I ran PBE calculations in SIESTA for 7 crystals of space group P4/nmm. The table gives their density, minimum direct gap and mean nearest-neighbour distance. The mean atomic mass was not calculated. It is read off from the formula of each crystal.

| crystal | density (g/cm³) | mean atomic mass (u) | minimum direct gap (eV) | mean nearest-neighbour distance (Å) |
|---|---|---|---|---|
| KMnSb | 4.11 | 71.93 | 0.96 | 3.0223 |
| NaMgSb | 3.34 | 56.35 | 1.16 | 3.0211 |
| CsLaMoO5 | 4.77 | 55.97 | 2.96 | 2.0948 |
| KMgSb | 3.13 | 61.72 | 1.27 | 3.1856 |
| SrClF | 3.91 | 47.36 | 6.18 | 2.7034 |
| KLiSe | 2.76 | 41.67 | 2.58 | 2.8960 |
| PbClF | 6.98 | 87.22 | 3.44 | 2.7463 |

Mean nearest-neighbour distance and minimum direct gap mostly move in opposite directions. Where the mean nearest-neighbour distance is larger, the minimum direct gap is usually smaller. KMgSb and KMnSb go against this. KMgSb has the larger mean nearest-neighbour distance, 3.1856 Å against 3.0223 Å. Yet its minimum direct gap is larger, 1.27 eV against 0.96 eV. SrClF has a mean nearest-neighbour distance of 2.7034 Å and PbClF one of 2.7463 Å, nearly the same. The minimum direct gap is 6.18 eV for SrClF but 3.44 eV for PbClF.